Below are 14 crystals of space group R-3m. The elastic constant C44, band gap, density of states near the Fermi level and longitudinal speed of sound shown for them are PBEsol results from Quantum ESPRESSO 7.5. Band gaps calculated with PBEsol are usually smaller than measured ones.

```
crystal,C44 (GPa),band gap (eV),DOS within 0.2 eV of the Fermi level (states/eV per atom),longitudinal speed of sound (km/s)
TiTaC2,241,0.00,0.3,7.7
Zr2CN,195,0.00,0.3,8.4
Ti2CO,153,0.00,0.4,9.1
TaSiC2,141,0.00,0.3,7.3
NaMoO2,93,0.00,0.3,7.0
Ti2AsC,92,0.00,0.8,6.4
Al2PN,78,0.00,0.2,8.0
NiCu,67,0.00,0.9,5.8
Al2AsP,58,0.00,0.3,6.5
GaAuO2,28,0.00,0.1,4.9
SiSn,23,0.00,0.2,4.2
Mg,18,0.00,0.4,6.0
InAgSe2,13,0.00,0.3,3.7
Li,5,0.00,0.5,6.1
```

TiTaC2 has the highest elastic constant C44 here, 241 GPa. Li has the lowest, 5 GPa. The elastic constant C44 and the longitudinal speed of sound tend to move together. A higher elastic constant C44 usually comes with a higher longitudinal speed of sound. There can be exceptions. Compare GaAuO2 with Li. The elastic constant C44 is 28 GPa for GaAuO2 and 5 GPa for Li. The longitudinal speed of sound is 4.9 km/s for GaAuO2 and 6.1 km/s for Li. So here the trend breaks, since the longitudinal speed of sound of GaAuO2 is lower. 5 of the crystals contain carbon. Their average elastic constant C44 comes to 164 GPa. The other crystals average 43 GPa.